# Calculated values of density of states near the Fermi level and defect formation energy across point defects in crystals that contain nickel

For 8 point defects in crystals that contain nickel, the table reports the density of states near the Fermi level and defect formation energy. All entries come from PBE calculations that we run in Quantum ESPRESSO.

```
crystal      crystal structure                                              defect  DOS within 0.4 eV of the Fermi level (states/eV per atom)  defect formation energy (eV)
CoNiB2                    Amm2           B vacancy (site 1 of 2), cell of 23 atoms                                                        0.5                           0.6
Al6Co2Ni3Ir             I4/mmm  Al-on-Ni antisite (14-fold site), cell of 24 atoms                                                        0.5                           1.4
AlNiCu                    P3m1                        Ni vacancy, cell of 26 atoms                                                        0.6                           1.4
MnNi3               Cu3Au type                        Ni vacancy, cell of 31 atoms                                                        1.1                           1.9
Zn3Ni2Si                 Fd-3m                    N interstitial, cell of 25 atoms                                                        0.4                           2.2
Al3NiCuIr                 P4mm                 Al-on-Ni antisite, cell of 24 atoms                                                        0.3                           2.3
In2Ni3S2                  R-3m                    N interstitial, cell of 29 atoms                                                        0.5                           2.7
YNi2Ge2                 I4/mmm                         Y vacancy, cell of 24 atoms                                                        0.7                           4.1
```

We find no clear trend linking the density of states near the Fermi level to the defect formation energy across these crystals. The highest defect formation energy belongs to the Y vacancy in YNi2Ge2 (4.1 eV) and the lowest defect formation energy to the B vacancy in CoNiB2 (0.6 eV).

The defects here are neutral. Their energies assume that atoms are exchanged with the pure elements.